Calculated electron affinity and minimum direct gap of films that contain zinc

Table 1 lists the electron affinity and minimum direct gap of 6 films that contain zinc. I calculated all values with HSEsol in the unnamed plane-wave code. I took the crystal structures from earlier relaxations performed with HSE06.

\begin{tabular}{lrrrr}
\hline
crystal & crystal structure & film & electron affinity (eV) & minimum direct gap (eV) \\
\hline
Zn4CdTeSe4(100) & Imm2 & 8.2 Å & 3.65 & 2.4 \\
MgZn2N2(10-11) & P-3m1 & 12.8 Å & 3.04 & 1.3 \\
Zn4CdTe4Se(100) & Imm2 & 6.4 Å & 3.39 & 2.5 \\
MgZn2Hg2Te5(100) & I-4m2 & 6.7 Å & 3.81 & 1.7 \\
ZnGeO3(10-11) & R-3 & 16.5 Å & 4.64 & 3.6 \\
Zn2GeSnAs4(100) & I-4 & 11.5 Å & 4.55 & 1.0 \\
\hline
\end{tabular}

The electron affinity ranges from 3.04 eV for MgZn2N2(10-11) to 4.64 eV for ZnGeO3(10-11). The electron affinity and the minimum direct gap show no consistent relation across these crystals.